Using Quantum ESPRESSO 7.5 with LDA, we calculated the Fermi velocity and density of states near the Fermi level of 8 crystals of two elements. The results are tabulated here. Before the present calculations, each structure was relaxed with PBEsol. The formula alone determines the mean atomic mass listed in the table.

| crystal | mean Fermi velocity (×10⁵ m/s) | mean atomic mass (u) | DOS within 0.2 eV of the Fermi level (states/eV per atom) |
|---|---|---|---|
| CoSi (CsCl type) | 2.605 | 44 | 1.0 |
| MnFe3 (R-3m) | 2.633 | 56 | 1.3 |
| Nb2W (Fmmm) | 5.814 | 123 | 0.9 |
| FePt (WC type) | 4.058 | 125 | 0.8 |
| ZnAu (CsCl type) | 14.923 | 131 | 0.2 |
| ZrTa (R-3m) | 5.084 | 136 | 1.4 |
| Re3Mo (I4/mmm) | 7.067 | 164 | 0.8 |
| IrW (Pmma) | 5.902 | 188 | 0.6 |

A higher Fermi velocity mostly goes with a lower density of states near the Fermi level, though not in every case. Compared with CoSi, ZrTa has a higher Fermi velocity (5.084 ×10⁵ m/s versus 2.605 ×10⁵ m/s) and yet a higher density of states near the Fermi level (1.4 states/eV per atom versus 1.0 states/eV per atom). We find the lowest density of states near the Fermi level for ZnAu, 0.2 states/eV per atom, and the highest for ZrTa, 1.4 states/eV per atom.